The table holds calculated Fermi velocity and density of states near the Fermi level for 11 crystals that contain gold. The method was MS2, and the program was GPAW 26.7.0. Structure relaxation was done earlier, with r2SCAN. Unlike the other values, the mean atomic mass follows directly from the formula.

```
crystal     structure  mean atomic mass (u)  mean Fermi velocity (×10⁵ m/s)  DOS within 0.2 eV of the Fermi level (states/eV per atom)
InAuBi   half-Heusler                173.59                           8.054                                                      0.601
YTlAu2        Heusler                171.81                           8.844                                                      0.422
AgAu2Sn         P-6m2                155.13                           7.851                                                      0.501
Au2PdSn         P-6m2                154.77                           7.148                                                      0.472
CuAu2          I4/mmm                152.50                          10.429                                                      0.306
YInAu2        Heusler                149.42                           8.412                                                      0.412
YCdAu2        Heusler                148.81                           7.607                                                      0.506
MnAu2Sn       Heusler                141.90                           9.382                                                      0.263
InAgAu   half-Heusler                139.89                          11.215                                                      0.396
InCuAu   half-Heusler                125.11                          10.973                                                      0.399
Al2Au    antifluorite                 83.64                          11.130                                                      0.300
```

- As a rule, the density of states near the Fermi level is lower in the crystals whose Fermi velocity is higher. The rule is not strict.
- The trend has exceptions. One is InAuBi. Its Fermi velocity is 8.054 ×10⁵ m/s, above the 7.148 ×10⁵ m/s of Au2PdSn. But its density of states near the Fermi level, 0.601 states/eV per atom, is higher than the 0.472 states/eV per atom of Au2PdSn.
- InAgAu has the highest Fermi velocity in the table, 11.215 ×10⁵ m/s. The lowest Fermi velocity belongs to Au2PdSn, with 7.148 ×10⁵ m/s.
- 3 crystals in the table contain tin. Their mean Fermi velocity is 8.127 ×10⁵ m/s. The other crystals have a mean Fermi velocity of 9.583 ×10⁵ m/s.